# Density, maximum zone-centre phonon frequency without LO shift and minimum optical phonon frequency of crystals that contain barium

For 7 crystals that contain barium, the table gives the density, maximum zone-centre phonon frequency without LO shift and minimum optical phonon frequency that PET-OMAD-S calculations in UPET 0.3.1 yield. The calculations do not produce the mean atomic mass. It follows from the formula.

| crystal | density (g/cm³) | max. phonon at Γ, no LO shift (cm⁻¹) | mean atomic mass (u) | min. optical phonon at Γ (cm⁻¹) |
|---|---|---|---|---|
| BaSrCa2Sn2 (Pmn2_1) | 4.28 | 176.2 | 90.4 | 53.2 |
| BaC2 (C2/m) | 3.92 | 1845.0 | 53.8 | 173.3 |
| Ba2NiPtSe6 (P-3m1) | 6.84 | 241.3 | 100.2 | 16.5 |
| BaPbPI (Pmm2) | 4.51 | 261.0 | 125.6 | −38.5 |
| Ba4Ta2O9 (P6_3/m) | 6.66 | 778.2 | 70.3 | 34.5 |
| BaHg3 (Cu3Au type) | 10.44 | 91.5 | 184.8 | 15.3 |
| BaSrHgBi2 (P3m1) | 7.75 | 120.0 | 168.7 | 51.9 |

The mean atomic mass and the density tend to rise together: a higher mean atomic mass usually comes with a higher density. Compare BaSrCa2Sn2 with Ba4Ta2O9: the mean atomic mass is 90.4 u for BaSrCa2Sn2 and 70.3 u for Ba4Ta2O9, while the density is 4.28 g/cm³ and 6.66 g/cm³. So the crystal with the higher mean atomic mass here has the lower density. Although the atoms of BaSrCa2Sn2 are heavier, it is the less dense of the two, because they take up more room: 35.1 Å³ per atom against 17.5 Å³ for Ba4Ta2O9. The density ranges from 3.92 g/cm³ for BaC2 to 10.44 g/cm³ for BaHg3.

We write imaginary phonon frequencies as negative values in the table. When one appears, the structure is not stable in the form shown.